Listed below are the net spin moments per atom of 6 crystals of two elements. The numbers come from calculations with LDA as the method and Quantum ESPRESSO 7.5 as the code. The structures used here had been relaxed beforehand with a different method, PBEsol. The mean atomic mass in the table is not a calculated result but follows directly from the formula.

<table>
<tr><th>crystal</th><th>structure</th><th>net moment per atom (μB)</th><th>mean atomic mass (u)</th></tr>
<tr><td>FeNi</td><td>P4/nmm</td><td>1.5</td><td>57</td></tr>
<tr><td>CoCu3</td><td>C2/m</td><td>0.4</td><td>62</td></tr>
<tr><td>VSe</td><td>Cmcm</td><td>0.0</td><td>65</td></tr>
<tr><td>Co3Ir</td><td>Cu3Au type</td><td>0.9</td><td>92</td></tr>
<tr><td>FeNi</td><td>R-3m</td><td>1.5</td><td>57</td></tr>
<tr><td>Cu3O4</td><td>Fd-3m</td><td>0.1</td><td>36</td></tr>
</table>

Sorting by mean atomic mass does not put the net spin moment per atom values into any recognisable order.